Results for crystals that contain lead: volume per atom and Fermi velocity

The values in this table were calculated, not taken from elsewhere: volume per atom and Fermi velocity for 10 crystals that contain lead, from r2SCAN+rVV10 runs in VASP. I took the mean atomic mass directly from the formula, as it did not come out of the calculations.

| crystal | structure | volume per atom (Å³) | mean atomic mass (u) | mean Fermi velocity (×10⁵ m/s) |
|---|---|---|---|---|
| SnPb | P4/mmm | 30.46 | 163 | 12.50 |
| PbSb | P6/mmm | 30.02 | 164 | 13.61 |
| Na2InPb | F-43m | 26.75 | 92 | 6.44 |
| BaPbNCl | Pmm2 | 26.68 | 98 | 3.86 |
| PtPb2 | P-3m1 | 26.07 | 203 | 9.99 |
| Na2LiPb | F-43m | 24.85 | 65 | 5.63 |
| NbSnPbC | R3m | 22.55 | 108 | 6.86 |
| PdPb | NiAs type | 21.80 | 157 | 8.36 |
| RhPb | NiAs type | 20.47 | 155 | 7.82 |
| GePbC2 | R3m | 15.28 | 76 | 5.02 |

Crystals with a higher mean atomic mass mostly had a higher Fermi velocity as well. BaPbNCl and Na2LiPb did not fit this. The mean atomic mass of BaPbNCl was higher (98 u against 65 u), but its Fermi velocity was lower, 3.86 ×10⁵ m/s against 5.63 ×10⁵ m/s. PbSb had the highest Fermi velocity in the table (13.61 ×10⁵ m/s), and BaPbNCl had the lowest Fermi velocity (3.86 ×10⁵ m/s).